Let's start with the table. It holds the density of states near the Fermi level and work function of 9 sheets that contain selenium, all computed with LDA in Quantum ESPRESSO 7.5. One thing to keep in mind is that the structures were relaxed with PBE+D3(BJ) before these calculations were done.

```
crystal                   form  DOS within 0.2 eV of the Fermi level (states/eV per atom)  work function (eV)
TaMoSe4               2 layers                                                      0.603               5.697
TiSe2                 4 layers                                                      0.326               5.633
Mo3Se4            single layer                                                      0.580               4.970
ReMoSe4               2 layers                                                      0.426               4.452
TaSe2     parallel, Se over Se                                                      0.817               5.675
HfTaSe4               3 layers                                                      0.390               5.135
TiSnSe4           single layer                                                      0.220               5.929
Sc2Te2Se              2 layers                                                      0.120               5.361
NbMoSe4               2 layers                                                      0.672               5.773
```

Of all the crystals here, TiSnSe4 has the largest work function, at 5.929 eV, and ReMoSe4 has the smallest, at 4.452 eV. If you look for a relation between the density of states near the Fermi level and the work function here, you won't find a clear one.